Formation energy, density and net spin moment per atom computed for crystals of space group Amm2 that contain oxygen

Table 1 gives calculated values of formation energy, density and net spin moment per atom for 6 crystals of space group Amm2 that contain oxygen. The calculations used rev-vdW-DF2 and were run in VASP 6.6.1. The mean atomic mass is included for reference. It is obtained from the formula rather than computed.

\begin{tabular}{lrrrr}
\hline
crystal & formation energy (eV/atom) & mean atomic mass (u) & density (g/cm³) & net moment per atom (μB) \\
\hline
NiHgO4 & -0.175 & 53.9 & 8.085 & 0.04 \\
CdNiO4 & -0.464 & 39.2 & 6.069 & 0.04 \\
FeCuO4 & -0.695 & 30.6 & 5.213 & 0.05 \\
MgCu3O4 & -1.104 & 34.9 & 5.005 & 0.11 \\
CrNiO4 & -1.277 & 29.1 & 4.683 & 0.26 \\
Cr3AlCl4O4 & -1.932 & 32.4 & 3.455 & 0.75 \\
\hline
\end{tabular}

Of the crystals listed, NiHgO4 has the highest formation energy, at -0.175 eV/atom. The lowest formation energy belongs to Cr3AlCl4O4, at -1.932 eV/atom. Every crystal occupies the same place in the ranking by density as in the ranking by formation energy. Averaged over the 3 crystals that contain nickel, the formation energy is -0.639 eV/atom. For the rest of the table the mean is -1.244 eV/atom.